For 8 point defects in crystals that contain silicon we have calculated the distance to the site's neighbours and maximum atomic spin moment with PBEsol, using Quantum ESPRESSO 7.5, and the results are collected in the following table.

| crystal | crystal structure | defect | mean distance to neighbours (Å) | max. spin moment of an atom (μB) |
|---|---|---|---|---|
| Si2GeN4 | Pm | 6.25% C | 1.824 | 0.4 |
| SiO2 | C2 | 4.17% N | 1.679 | 0.5 |
| Sc2Si2O7 | C2/m | 25% Mg | 2.126 | 0.2 |
| Si3GeO8 | C2/m | 4.17% N | 1.827 | 0.5 |
| SiGeN2O | P2_1 | 25% B | 1.552 | 0.2 |
| Si6Ge5C | P3m1 | V-doped, cell of 36 atoms | 2.400 | 1.1 |
| Si5GeN8 | Pm | S-doped, cell of 28 atoms | 2.169 | 0.0 |
| Si3N4 | P31c | C-doped, cell of 28 atoms | 1.813 | 0.4 |

- Of all the crystals in the table, V-doped Si6Ge5C has the largest distance to the site's neighbours, 2.400 Å, and SiGeN2O with 25% B the smallest, 1.552 Å.
- Between the distance to the site's neighbours and the maximum atomic spin moment no clear relation can be seen in this table.
- Taking the 4 crystals that contain oxygen on their own, we find a mean distance to the site's neighbours of 1.796 Å. For the remaining crystals the mean is 2.051 Å.